Calculated formation energy and density of states near the Fermi level for crystals of space group P3m1 that contain silicon

We ran PBE calculations in GPAW for 12 crystals of space group P3m1 that contain silicon, and the table shows the resulting formation energy and density of states near the Fermi level. Unlike the other columns, the mean atomic mass is worked out from the formula alone.

```
crystal      formation energy (eV/atom)  mean atomic mass (u)  DOS within 0.2 eV of the Fermi level (states/eV per atom)
Si5Ge2C3                          0.150                 32.17                                                      0.212
VSi4SnC4                          0.299                 33.00                                                      0.327
ZrNbSiO6                         -2.372                 34.25                                                      0.643
Si3SnC2                           0.532                 37.83                                                      0.081
TiMoSi                           -0.064                 57.30                                                      0.636
Si3Ge2Sn                          0.101                 58.04                                                      0.067
Ni2RuMo3Si3                      -0.051                 65.62                                                      0.308
BaAlCdSi2                        -0.131                 66.58                                                      0.467
Ni2Ru2SiGe                       -0.269                 70.04                                                      0.736
CoNi2Pt2Si4                      -0.314                 75.42                                                      0.491
Pd2RuMo3Si3                       0.051                 76.22                                                      0.531
Ni2Pt2IrSi4                      -0.318                 90.23                                                      0.433
```

Among the crystals in the table, Ni2Ru2SiGe has the highest density of states near the Fermi level at 0.736 states/eV per atom, and Si3Ge2Sn has the lowest at 0.067 states/eV per atom. The formation energy mostly runs against the density of states near the Fermi level: when the density of states near the Fermi level is higher, the formation energy is usually lower.

The trend does not hold for TiMoSi and Ni2Pt2IrSi4. TiMoSi has a higher density of states near the Fermi level than Ni2Pt2IrSi4 (0.636 states/eV per atom and 0.433 states/eV per atom). Its formation energy of -0.064 eV/atom is still higher than the -0.318 eV/atom of Ni2Pt2IrSi4. VSi4SnC4 and Si3Ge2Sn form another exception. The density of states near the Fermi level of VSi4SnC4 is 0.327 states/eV per atom and that of Si3Ge2Sn is 0.067 states/eV per atom, so VSi4SnC4 has the higher density of states near the Fermi level of the two. Its formation energy, however, is higher: 0.299 eV/atom for VSi4SnC4 against 0.101 eV/atom for Si3Ge2Sn.